# Formation energy and density of states near the Fermi level for crystals that contain niobium

Here we look at 9 crystals that contain niobium. Their formation energy and density of states near the Fermi level were calculated with PBE+D3(BJ), using GPAW, and are collected in the table. The mean atomic mass is not a result of the calculations. It follows directly from the chemical formula.

\begin{tabular}{lrrr}
\hline
crystal & formation energy (eV/atom) & DOS within 0.2 eV of the Fermi level (states/eV per atom) & mean atomic mass (u) \\
\hline
NbBiTe4 (P-6m2) & -0.153 & 0.86 & 135 \\
NbWTe4 (Cm) & -0.262 & 0.52 & 131 \\
NbSbSe4 (P-6m2) & -0.376 & 0.73 & 88 \\
NbPtSnS6 (Cm) & -0.642 & 0.40 & 67 \\
TaNbSe3S (P3m1) & -0.924 & 0.85 & 90 \\
NbW2SeS5 (Cm) & -0.980 & 0.34 & 78 \\
TiNbSnS6 (P3m1) & -1.008 & 0.30 & 50 \\
ScNbSe2S2 (P3m1) & -1.098 & 0.93 & 60 \\
NbS2 (P6\_3mc) & -1.154 & 0.56 & 52 \\
\hline
\end{tabular}

Looking down the formation energy column, the largest value belongs to NbBiTe4 (-0.153 eV/atom) and the smallest to NbS2 (-1.154 eV/atom). Crystals with a higher formation energy mostly have a higher mean atomic mass as well. A case that runs against it is NbSbSe4, whose formation energy of -0.376 eV/atom exceeds the -0.924 eV/atom of TaNbSe3S, while its mean atomic mass of 88 u is lower than the value for TaNbSe3S, 90 u. If we separate the 6 crystals that contain sulfur from the rest, the mean formation energy is -0.968 eV/atom for the first group and -0.264 eV/atom for the second.